# Calculated density of states near the Fermi level and mean nearest-neighbour distance for crystals that contain nickel

The density of states near the Fermi level and mean nearest-neighbour distance of 10 crystals that contain nickel were computed at the PBEsol level with VASP 6.6.1. The table below collects the results.

| crystal | structure | DOS within 0.2 eV of the Fermi level (states/eV per atom) | mean nearest-neighbour distance (Å) |
|---|---|---|---|
| Ni6Ge2P | P-62m | 0.226 | 2.28 |
| Ti2NiMoSi4 | Pm | 0.388 | 2.37 |
| NiPdPtSi6 | Imm2 | 0.290 | 2.38 |
| Al4Ni3Cu2Pt | P3m1 | 0.512 | 2.39 |
| Fe3Ni5 | Pm | 1.002 | 2.45 |
| MnAl2Ni3 | P4/mmm | 0.540 | 2.48 |
| HfNi2 | I4/mmm | 0.755 | 2.62 |
| NiCuAgSn | Pmm2 | 0.410 | 2.62 |
| Hf6NiSb2 | P-62m | 0.586 | 2.77 |
| La2MgNi2 | P4/mbm | 0.761 | 2.79 |

As a tendency, the density of states near the Fermi level was higher for crystals with a larger mean nearest-neighbour distance. Hf6NiSb2 and Fe3Ni5 did not follow this tendency. Hf6NiSb2 had the larger mean nearest-neighbour distance of the two (2.77 Å against 2.45 Å), but its density of states near the Fermi level of 0.586 states/eV per atom was lower than the 1.002 states/eV per atom of Fe3Ni5. The calculated density of states near the Fermi level was highest for Fe3Ni5 (1.002 states/eV per atom) and lowest for Ni6Ge2P (0.226 states/eV per atom).